This log entry collects the change in volume per atom and distance to the site's neighbours of 6 point defects in crystals that contain tellurium, calculated at the SG4 level in VASP 6.6.1.

| crystal | crystal structure | defect | change in volume (%) | mean distance to neighbours (Å) |
|---|---|---|---|---|
| HgTe | zinc blende | B-doped, cell of 32 atoms | −3.2 | 2.3194 |
| ZnCuAgSiTe4 | I-4 | B-doped, cell of 32 atoms | −2.6 | 2.2980 |
| In2CuAgTe2Se2 | C2 | Sb-doped, cell of 32 atoms | −0.3 | 2.6852 |
| In3CuP2Te2 | P-4m2 | Si-doped, cell of 32 atoms | 0.2 | 2.5400 |
| PdTe | NiAs type | Bi-doped, cell of 32 atoms | 0.3 | 2.8446 |
| CuAgHgSnTe4 | I-4 | Pd-doped, cell of 40 atoms | 0.4 | 2.5821 |

Range of change in volume per atom: from −3.2 % for B-doped HgTe up to 0.4 % for Pd-doped CuAgHgSnTe4. Set side by side, distance to the site's neighbours and change in volume per atom mostly move in the same direction, a larger distance to the site's neighbours going with a larger change in volume per atom. Compared with B-doped ZnCuAgSiTe4, B-doped HgTe has a larger distance to the site's neighbours, 2.3194 Å against 2.2980 Å, and nevertheless a smaller change in volume per atom, −3.2 % against −2.6 %.